**A table of films that contain silicon with their band gap, electron affinity and ionisation energy**

In this exercise we look at 7 films that contain silicon. For each one, the band gap, electron affinity and ionisation energy were calculated with HSE06@PBE, using GPAW 26.7.0. Keep in mind that the geometries come from an earlier relaxation with LDA.

| crystal | crystal structure | film | band gap (eV) | electron affinity (eV) | ionisation energy (eV) |
|---|---|---|---|---|---|
| Si2Ge3Sn(010) | Imm2 | 6.0 Å, H-capped | 1.69 | 2.856 | 4.55 |
| SiGe3(10-10) | P6_3mc | 6.8 Å, H-capped | 1.74 | 3.179 | 4.91 |
| SiSn(0001) | R-3m | 6.9 Å, H-capped | 1.36 | 3.608 | 4.97 |
| ZnSiN2(11-20) | R3m | 4.5 Å | 2.36 | 4.151 | 6.51 |
| Si3N4(0001) | – | 7 Å, N at the surface | 3.30 | 3.315 | 6.61 |
| Si2N2O(010) | Cmc2_1 | 5.5 Å | 4.08 | 3.155 | 7.23 |
| SiGeN2O(100) | P2_1 | 19.1 Å | 4.75 | 2.979 | 7.73 |

There is a clear tendency here: where the band gap is larger, the ionisation energy is usually higher too. Compare Si2Ge3Sn(010) and SiSn(0001). Si2Ge3Sn(010) has the larger band gap, 1.69 eV against 1.36 eV. But its ionisation energy, 4.55 eV, is lower than the 4.97 eV of SiSn(0001).